## Computed values of effective electron mass, band gap and effective hole mass for crystals of three elements

CP2K calculations at the PBEsol level were carried out for 9 crystals of three elements, and the resulting effective electron mass, band gap and effective hole mass are tabulated below. Prior to these calculations, all structures were relaxed using HSE06.

| crystal | structure | electron mass (mₑ) | band gap (eV) | hole mass (mₑ) |
|---|---|---|---|---|
| Ba3MoO6 | C2/m | 0.704 | 2.0 | 1.8 |
| SrCaO2 | P-3m1 | 0.695 | 3.0 | 0.8 |
| KLi7O4 | P-43m | 0.565 | 4.0 | 3.1 |
| SrPbO2 | P-3m1 | 0.441 | 0.7 | 0.6 |
| K7LiO4 | P-43m | 0.406 | 1.9 | 3.9 |
| Ba2Sn3O8 | C2/m | 0.342 | 2.2 | 2.2 |
| Si3Sn3N8 | Imm2 | 0.283 | 1.7 | 0.7 |
| MgZn2P2 | P-3m1 | 0.188 | 0.3 | 0.3 |
| Ge3Sn3N8 | Imm2 | 0.132 | 0.7 | 0.8 |

The largest band gap in the table is found for KLi7O4 (4.0 eV), the smallest for MgZn2P2 (0.3 eV). Crystals with a larger band gap tend to have a larger effective hole mass as well. This tendency is not followed by SrCaO2 and K7LiO4. Although SrCaO2 has the larger band gap (3.0 eV against 1.9 eV), its effective hole mass is smaller (0.8 mₑ against 3.9 mₑ). For the 6 crystals that contain oxygen, the band gap averages 2.3 eV, whereas the remaining crystals average 0.9 eV. Band gaps calculated with PBEsol are usually smaller than measured ones.